Calculation of minimum direct gap, electron affinity and ionisation energy for films that contain sulfur

The minimum direct gap, electron affinity and ionisation energy of 6 films that contain sulfur have been calculated with BLYP, using Quantum ESPRESSO. The results are collected in the following table. Before the values were calculated, the structures were relaxed with PBEsol.

| crystal | crystal structure | film | minimum direct gap (eV) | electron affinity (eV) | ionisation energy (eV) |
|---|---|---|---|---|---|
| SrS(001) | – | 15 Å, Sr at the surface | 2.53 | 1.779 | 4.30 |
| Sr3Pb2S5(001) | – | 15 Å, Pb at the surface | 1.47 | 2.919 | 4.36 |
| Pb3SeS2(11-20) | P-3m1 | 8.4 Å | 1.32 | 3.116 | 4.36 |
| CdS(11-20) | wurtzite | 8.3 Å | 1.85 | 4.038 | 5.88 |
| Sr3Cd2S5(001) | – | 15 Å, Cd at the surface | 0.91 | 5.385 | 5.79 |
| Sr3Zn2S5(001) | – | 15 Å, Zn at the surface | 0.52 | 6.059 | 6.28 |

A tendency is seen for the electron affinity to rise with the ionisation energy: a higher ionisation energy mostly goes with a larger electron affinity. Against the trend, a higher ionisation energy is found for CdS(11-20) than for Sr3Cd2S5(001) (5.88 eV and 5.79 eV), whereas the electron affinity of CdS(11-20) is smaller: 4.038 eV, compared with 5.385 eV. Of all entries, Sr3Zn2S5(001) has the highest ionisation energy, at 6.28 eV, while SrS(001) has the lowest, at 4.30 eV.